Here we compare 7 crystals that contain niobium. We calculate their density of states near the Fermi level and Fermi velocity with PBEsol+SOC, using VASP 6.6.1. The structures come from an earlier relaxation with r2SCAN. The formula fixes the mean atomic mass, so no calculation enters it.

| crystal | structure | mean atomic mass (u) | DOS within 0.2 eV of the Fermi level (states/eV per atom) | mean Fermi velocity (×10⁵ m/s) |
|---|---|---|---|---|
| NbAlRhMo | P4mm | 79.69 | 0.83 | 2.76 |
| NbAlCuRh | P4mm | 71.59 | 0.64 | 3.96 |
| NbAlRhRu | P4mm | 80.97 | 0.64 | 3.98 |
| NbRu2 | I4/mmm | 98.35 | 0.81 | 4.26 |
| NbAlC2 | P4/mmm | 35.98 | 0.23 | 4.82 |
| NbMo | Cmmm | 94.43 | 0.63 | 7.48 |
| NbMo | CsCl type | 94.43 | 0.58 | 8.43 |

Where the Fermi velocity is higher, the density of states near the Fermi level tends to be lower. Compare NbRu2 and NbAlCuRh. The Fermi velocity of NbRu2 is higher, 4.26 ×10⁵ m/s against 3.96 ×10⁵ m/s, but its density of states near the Fermi level is higher: 0.81 states/eV per atom against 0.64 states/eV per atom. We find the highest Fermi velocity for NbMo (CsCl type), at 8.43 ×10⁵ m/s, and the lowest Fermi velocity for NbAlRhMo, at 2.76 ×10⁵ m/s.

These calculations do not show which of the crystals can actually be made, and some are known only on paper.